Band gaps of crystals of space group R-3m, calculated

The table gives band gaps of 6 crystals of space group R-3m. These are calculated values, obtained with vdW-DF3-opt1 in Quantum ESPRESSO 7.5. Geometry relaxation was done with a different method, HSE06, before these calculations. Note on the mass column: it is taken from the formula and was not calculated.

| crystal | band gap (eV) | mean atomic mass (u) |
|---|---|---|
| AuIrTe2 | 0.18 | 161.1 |
| AuIrSe2 | 0.55 | 136.8 |
| AuIrS2 | 0.95 | 113.3 |
| BaSnF6 | 5.05 | 46.3 |
| BaGeF6 | 5.89 | 40.5 |
| BaSiF6 | 7.57 | 34.9 |

The order by mean atomic mass is the exact reverse of the order by band gap.